The table below lists the bulk modulus and density of 9 crystals that contain tungsten, which I calculated with PET-OMat-S+D3(BJ) in UPET.

```
crystal	structure	bulk modulus (GPa)	density (g/cm³)
ZrWMoO8	P3m1	33.75	4.45
V2WMoO10	P-4	22.11	4.72
WS2	P6_3/mmc	60.56	7.78
WMoSe3S	P2_1/m	54.47	7.86
WMoTe2S2	P-6m2	59.77	8.08
WMoO4	Cm	103.12	8.17
W2TeS3	Pmc2_1	57.18	8.40
W2Te3Se	P-3m1	51.25	9.87
W2Te3Se	P-6m2	49.91	9.89
```

I could not identify a clear trend linking the densities to the bulk moduli in this set. Although their densities are almost equal, at 8.08 g/cm³ for WMoTe2S2 and 8.17 g/cm³ for WMoO4, the bulk modulus differs clearly: 59.77 GPa against 103.12 GPa. I obtain the highest bulk modulus for WMoO4, with 103.12 GPa, and the lowest for V2WMoO10, with 22.11 GPa.